The data set contains 10 films that contain titanium. For each, the work function and density of states near the Fermi level were calculated with r2SCAN+SOC, using the unnamed plane-wave code. The geometries used here were obtained from an earlier relaxation with r2SCAN.

```
crystal             crystal structure    film  work function (eV)  DOS within 0.2 eV of the Fermi level (states/eV per atom)
Ti3Sn(10-10)                 P6_3/mmc  10.1 Å               4.340                                                       1.36
Zr3Ti3SiGe2(10-10)              P-62m   6.1 Å               3.568                                                       1.23
Ti2SiGe(010)                     C2/m   3.6 Å               3.848                                                       1.18
Ti2Pd(101)                     I4/mmm  14.7 Å               3.236                                                       0.86
TiAl5Ru6(010)                    Cmmm  12.7 Å               4.729                                                       0.82
Ti3In3Ir2(10-10)                P-62m   6.3 Å               4.319                                                       0.77
Ti2GaC(11-20)                P6_3/mmc   6.1 Å               3.143                                                       0.69
Ti5Ru4W(101)                   P4/mmm   9.0 Å               3.656                                                       0.58
TiPt3(111)                 Cu3Au type  13.5 Å               5.304                                                       0.40
TiGa3(111)                 Cu3Au type  11.4 Å               4.317                                                       0.29
```

The work function ranges from 3.143 eV for Ti2GaC(11-20) to 5.304 eV for TiPt3(111). These data do not suggest a clear dependence of the work function on the density of states near the Fermi level.